# Results for crystals that contain titanium: mean nearest-neighbour distance and density

Here we have 8 crystals that contain titanium. Their mean nearest-neighbour distance and density were computed with PBEsol+U, using ABINIT. The mean atomic mass simply comes from the formula and is not an output of the calculations.

| crystal | mean nearest-neighbour distance (Å) | density (g/cm³) | mean atomic mass (u) |
|---|---|---|---|
| PbTiO3 (cubic perovskite) | 2.133 | 8.23 | 61 |
| BaTiO3 (cubic perovskite) | 2.164 | 6.06 | 47 |
| TiSnO4 (Cmmm) | 1.989 | 5.62 | 38 |
| BaSrTi2O6 (Fm-3m) | 2.142 | 5.59 | 42 |
| SrTiO3 (I4/mcm) | 2.092 | 5.11 | 37 |
| ZrTiO4 (I4_1md) | 1.977 | 4.84 | 34 |
| TiO2 (P4_2/nmc) | 1.917 | 4.54 | 27 |
| TiO2 (rutile) | 1.960 | 4.19 | 27 |

The density and the mean atomic mass move in the same direction for most of these crystals, with a higher density generally meaning a higher mean atomic mass. Look at TiSnO4 and BaSrTi2O6 to see that the rule is not strict: TiSnO4 has a higher density (5.62 g/cm³ against 5.59 g/cm³), but a lower mean atomic mass (38 u against 42 u). For the density, the extremes are PbTiO3 (8.23 g/cm³) and TiO2 (rutile) (4.19 g/cm³).